Calculated densities of states near the Fermi level of crystals that contain indium

For 10 crystals that contain indium, we report the densities of states near the Fermi level as obtained from calculations with r2SCAN, run in VASP. The calculations start from crystal structures that had previously been relaxed with PBEsol. The mean atomic mass in the table is not a result of the calculations but follows directly from the chemical formula.

```
crystal,DOS within 0.2 eV of the Fermi level (states/eV per atom),mean atomic mass (u)
InBSBr4 (F-43m),1.88,68.19
AlInSbN (P3m1),0.21,69.39
AlInSbP (P3m1),0.03,73.63
Y2Mg3In3 (P-6m2),0.58,74.40
InCd2AsO2 (I4/mmm),0.09,74.43
In4S (P-42_1c),0.39,98.27
LiIn7 (P-6m2),0.40,101.34
InPt2P (Pmn2_1),0.29,133.99
InPt2As (Pmn2_1),0.28,144.98
InPt2Sb (Pmn2_1),0.26,156.69
```

Of all entries, InBSBr4 has the highest density of states near the Fermi level, at 1.88 states/eV per atom, while AlInSbP has the lowest density of states near the Fermi level, at 0.03 states/eV per atom. In this table, the density of states near the Fermi level and the mean atomic mass show no clear relation to each other.

Calculations of this kind do not show whether all of these crystals can actually be made, and some of them exist only on paper.